Results for crystals that contain tin (density, minimum optical phonon frequency and volume per atom)

I calculated the density, minimum optical phonon frequency and volume per atom of 10 crystals that contain tin with PET-MAD-S 1.6, using UPET, and the values are collected in the table below.

```
crystal                    density (g/cm³)  min. optical phonon at Γ (cm⁻¹)  volume per atom (Å³)
PdSn (NiAs type)                      9.25                              107                  20.2
Si6GeSn (R3m)                         3.38                              100                  22.1
Si4Ge4SnC (Cm)                        4.48                               75                  19.8
Mg10Al3Sn (Cm)                        2.43                               73                  21.6
Cd2SnPb2Te5 (R3m)                     7.32                               27                  31.7
Ge7SnPb4 (Cm)                         6.72                               23                  30.0
Ag2HgSnTe2S2 (Fmm2)                   6.09                               20                  29.1
ZnAu2SnS4 (I-42m)                     6.53                              −54                  22.4
SnPbO3 (cubic perovskite)             9.14                             −112                  13.6
SiSn3Se8 (C2/m)                       5.53                             −124                  25.4
```

I looked for a trend between volume per atom and minimum optical phonon frequency, but the values look scattered. The spread in minimum optical phonon frequency is set by PdSn, at 107 cm⁻¹, and SiSn3Se8, at −124 cm⁻¹. The negative numbers among the phonon frequencies are imaginary frequencies, following the usual convention. Where they appear, the structure isn't stable in this form.